Table of mean nearest-neighbour distance, effective hole mass, minimum direct gap and density for crystals that contain sulfur

For each of 16 crystals that contain sulfur, the table gives mean nearest-neighbour distance, effective hole mass, minimum direct gap and density. Values are results of r2SCAN+D3(BJ) calculations carried out with the unnamed plane-wave code.

| crystal | structure | mean nearest-neighbour distance (Å) | hole mass (mₑ) | minimum direct gap (eV) | density (g/cm³) |
|---|---|---|---|---|---|
| H8C16S3 | P2_12_12_1 | 1.245 | 4.540 | 3.060 | 1.6 |
| SeC2S2N2 | Pnma | 1.462 | 2.268 | 2.585 | 2.4 |
| MgCu2SiS4 | I-42m | 2.212 | 0.745 | 2.215 | 3.5 |
| Zn6Se5S | R3 | 2.391 | 0.367 | 2.089 | 5.2 |
| Ga3InS4 | P3m1 | 2.378 | 0.470 | 1.796 | 4.1 |
| Mo2SeS3 | Pm | 2.419 | 0.774 | 1.657 | 5.5 |
| H2C9S2I2N2 | P-1 | 1.414 | 4.039 | 1.609 | 2.8 |
| AgHgAsS3 | Cc | 2.339 | 0.902 | 1.514 | 6.0 |
| PtSnSe2S2 | Pm | 2.472 | 0.547 | 1.367 | 6.7 |
| Mo4Se7S | Pm | 2.493 | 0.900 | 1.307 | 6.7 |
| Sn4Se5S3 | Cm | 2.635 | 0.911 | 1.245 | 5.3 |
| Zr2Hf3SeS9 | Cm | 2.551 | 0.746 | 1.220 | 5.3 |
| NbReMoS6 | Cm | 2.398 | 0.838 | 1.087 | 5.8 |
| Zn4Te2SeS | P3m1 | 2.460 | 0.299 | 0.994 | 5.3 |
| Zn2Cd4TeS5 | P3m1 | 2.452 | 0.319 | 0.733 | 4.9 |
| Cd5Te2Se2S | R3m | 2.659 | 0.253 | 0.456 | 5.6 |

The largest mean nearest-neighbour distance in the table belongs to Cd5Te2Se2S (2.659 Å), the smallest to H8C16S3 (1.245 Å). The minimum direct gap and the mean nearest-neighbour distance broadly move in opposite directions: a larger minimum direct gap usually comes with a smaller mean nearest-neighbour distance. The tendency does not hold for PtSnSe2S2 compared with NbReMoS6. With a larger minimum direct gap (1.367 eV, against 1.087 eV for NbReMoS6), PtSnSe2S2 has a larger mean nearest-neighbour distance, 2.472 Å against 2.398 Å.